## Comparing maximum shift of a host atom, density of states near the Fermi level and defect formation energy in point defects in crystals that contain silicon

Each row is one of 10 point defects in crystals that contain silicon, with its maximum shift of a host atom, density of states near the Fermi level and defect formation energy as calculated with PBE in the unnamed code.

| crystal | crystal structure | defect | max. shift of a host atom (Å) | DOS within 0.4 eV of the Fermi level (states/eV per atom) | defect formation energy (eV) |
|---|---|---|---|---|---|
| MoSi3C4 | Cm | Si-on-C antisite (site 8 of 8), cell of 32 atoms | 0.36 | 0.2 | 3.15 |
| Ni2PdPtSi4 | Pm | Si-on-Pt antisite, cell of 32 atoms | 0.21 | 0.4 | 2.97 |
| WMoSi2Ge2 | Cm | Si vacancy (next to 5 Ge, 3 Mo and 2 W), cell of 35 atoms | 0.21 | 0.3 | 1.85 |
| Ni2SiGe | P2_1/m | Ni vacancy (site 1 of 2), cell of 31 atoms | 0.13 | 0.3 | 1.61 |
| Si5Sn3 | R3m | Si vacancy (site 2 of 5), cell of 31 atoms | 0.19 | 0.1 | 1.57 |
| Ti2CoNiSi8 | Cmmm | Ni-on-Si antisite (next to 2 Co, 4 Si and 2 Ti), cell of 24 atoms | 0.04 | 0.5 | 0.82 |
| TiVCo2Si2 | Pmn2_1 | Si-on-Co antisite (site 2 of 2), cell of 24 atoms | 0.16 | 0.7 | 0.76 |
| Si5GeC4 | Imm2 | H interstitial, cell of 31 atoms | 0.12 | 0.1 | 0.64 |
| Si2GeSnC2 | P3m1 | Ge-on-Si antisite (next to 4 C), cell of 24 atoms | 0.11 | 0.1 | 0.60 |
| Si5Ge2SnC4 | P3m1 | Si-on-Ge antisite (3-fold site), cell of 48 atoms | 0.05 | 0.1 | −0.31 |

Nothing in the table has a maximum shift of a host atom above that of the Si-on-C antisite in MoSi3C4, 0.36 Å, or below that of the Ni-on-Si antisite in Ti2CoNiSi8, 0.04 Å. There's a trend here: go to a larger maximum shift of a host atom and the defect formation energy tends to be higher too. One exception is the H interstitial in Si5GeC4 against the Ni-on-Si antisite in Ti2CoNiSi8: the H interstitial in Si5GeC4 has the larger maximum shift of a host atom (0.12 Å against 0.04 Å), yet its defect formation energy is lower, 0.64 eV against 0.82 eV. Every defect is neutral. Its energy is for atoms exchanged with the pure elements.